The table lists the band gap, ionisation energy and electron affinity of 6 films with (110) faces, calculated with HISS+SOC in the unnamed plane-wave code. Structural relaxation had been carried out beforehand with HSE06.

```
crystal       crystal structure    film  band gap (eV)  ionisation energy (eV)  electron affinity (eV)
Bi2SeO6(110)               Ccce  10.7 Å            4.2                   7.989                    3.79
Mg2SbN3(110)             Cmc2_1  10.2 Å            3.0                   6.601                    3.61
Ba4P2O(110)                Cmce  16.2 Å            1.6                   2.885                    1.27
CdSiP2(110)               I-42d   6.0 Å            1.5                   6.027                    4.56
GaAlSb2(110)              I-42d  17.4 Å            1.2                   5.090                    3.90
GaAlAs2(110)              I-42d   6.0 Å            1.1                   5.883                    4.76
```

The band gap tends to fall as the electron affinity rises. Compare Bi2SeO6(110) with Ba4P2O(110): the electron affinity is 3.79 eV and 1.27 eV respectively, so Bi2SeO6(110) has the larger electron affinity, yet its band gap is larger (4.2 eV against 1.6 eV). At 4.76 eV, the electron affinity of GaAlAs2(110) is the largest in the table. That of Ba4P2O(110), 1.27 eV, is the smallest.